## Mean nearest-neighbour distances across crystals that contain hafnium

For 14 crystals that contain hafnium I calculated the mean nearest-neighbour distances with OFR2, using VASP, and collected the results in the table below. The mean atomic mass isn't a calculated result. It follows directly from the chemical formula.

| crystal | structure | mean atomic mass (u) | mean nearest-neighbour distance (Å) |
|---|---|---|---|
| Hf2Al3Ir | R-3m | 105 | 2.7149 |
| HfWSi | Ima2 | 130 | 2.5903 |
| HfGeO4 | I4_1/amd | 53 | 1.8088 |
| HfSe2 | Pca2_1 | 112 | 2.6237 |
| HfZn3Ga3 | R-3m | 83 | 2.7335 |
| Hf2TiNbN2 | Amm2 | 88 | 2.1223 |
| Hf4CN3 | I4/mmm | 96 | 2.2506 |
| HfS | NiAs type | 105 | 2.5941 |
| ScHf5 | P-62m | 156 | 3.0993 |
| HfO2 | Pca2_1 | 70 | 2.0518 |
| HfS2 | Pca2_1 | 81 | 2.5063 |
| ZrHf2TiN2 | Amm2 | 87 | 2.1568 |
| HfTe | NiAs type | 153 | 2.8807 |
| HfNbSi | Ima2 | 100 | 2.6481 |

In this set, ScHf5 has the largest mean nearest-neighbour distance, 3.0993 Å, and HfGeO4 the smallest, 1.8088 Å. There is a general tendency for the mean nearest-neighbour distance to be larger when the mean atomic mass is higher, but it is a tendency, not a strict rule. For HfWSi and HfZn3Ga3, the mean atomic mass is 130 u and 83 u, and the mean nearest-neighbour distance is 2.5903 Å and 2.7335 Å. Here the crystal with the higher mean atomic mass has the smaller mean nearest-neighbour distance, against the tendency.